## Calculated mean nearest-neighbour distance and density of crystals of space group P3m1

The mean nearest-neighbour distance and density of 11 crystals of space group P3m1 were computed with GPAW 26.7.0, using PBE+D3(BJ), and are shown in the following table.

| crystal | mean nearest-neighbour distance (Å) | density (g/cm³) |
|---|---|---|
| AlB2Sb2As | 2.232 | 5.2 |
| Re2SeS3 | 2.413 | 8.8 |
| TaReTeS3 | 2.480 | 8.3 |
| TiMoTe2S2 | 2.520 | 6.1 |
| In3AsP2 | 2.561 | 5.1 |
| ZrPCl | 2.572 | 3.8 |
| In2AsP | 2.576 | 5.2 |
| GaAuSe2 | 2.617 | 7.6 |
| HfPtSnSe6 | 2.638 | 7.7 |
| Hf4Te4SeS3 | 2.660 | 7.6 |
| ZrAsBr | 2.682 | 5.4 |

The mean nearest-neighbour distance ranges from 2.232 Å for AlB2Sb2As to 2.682 Å for ZrAsBr. Sorting the crystals by mean nearest-neighbour distance does not bring the density into any recognisable order.

A word of caution: some of the crystals listed here exist only on paper, and calculations of this kind do not show whether all of them can be made.